## Crystals that contain titanium, mean nearest-neighbour distance and formation energy

I calculated the mean nearest-neighbour distance and formation energy of 7 crystals that contain titanium with PBE in Quantum ESPRESSO, and the table below lists the results.

| crystal | structure | mean nearest-neighbour distance (Å) | formation energy (eV/atom) |
|---|---|---|---|
| TiTaAl8 | P2/m | 2.7873 | −0.0779 |
| Ti2AlCo | R3m | 2.5875 | −0.0981 |
| LiTi2S4 | spinel | 2.3762 | −1.3793 |
| Sr4Zr3TiO12 | Im-3m | 2.2067 | −3.2171 |
| TiSnPb2O6 | P4/mmm | 2.1544 | −1.7683 |
| BaSrTi2O6 | Amm2 | 2.0681 | −3.1075 |
| ZrTiPb2O6 | Cm | 2.0238 | −2.3623 |

- Of all rows, TiTaAl8 shows the largest mean nearest-neighbour distance, at 2.7873 Å. The smallest mean nearest-neighbour distance belongs to ZrTiPb2O6, at 2.0238 Å.
- The formation energy and the mean nearest-neighbour distance tend to rise together in this table, although a few rows break the pattern.
- Compare ZrTiPb2O6 and Sr4Zr3TiO12. The formation energy of ZrTiPb2O6 is higher (−2.3623 eV/atom against −3.2171 eV/atom), and still its mean nearest-neighbour distance is smaller (2.0238 Å against 2.2067 Å).